**Computed layer spacing and mean nearest-neighbour distance of sheets that contain molybdenum**

We calculated the layer spacing and mean nearest-neighbour distance of 8 sheets that contain molybdenum. The method was SevenNet-0+D3(BJ), and the program was SevenNet. The results fill the table below.

```
crystal        form  layer spacing (Å)  mean nearest-neighbour distance (Å)
MoS2       2 layers               5.86                                 2.40
W2MoS6     2 layers               5.99                                 2.41
MoSeS      3 layers               6.12                                 2.45
W2MoSe3S3  2 layers               6.19                                 2.44
WMoSe4     2 layers               6.39                                 2.53
MoSe2      3 layers               6.41                                 2.53
Mo2TeSeS2  2 layers               6.58                                 2.47
MoTeSe     2 layers               6.75                                 2.60
```

The mean nearest-neighbour distance ranges from 2.40 Å for MoS2 up to 2.60 Å for MoTeSe. The layer spacing and the mean nearest-neighbour distance tend to rise together. Where the layer spacing is larger, the mean nearest-neighbour distance is usually larger too. Not every crystal fits. Mo2TeSeS2 has a larger layer spacing than WMoSe4, 6.58 Å against 6.39 Å. Yet its mean nearest-neighbour distance is smaller, 2.47 Å against 2.53 Å.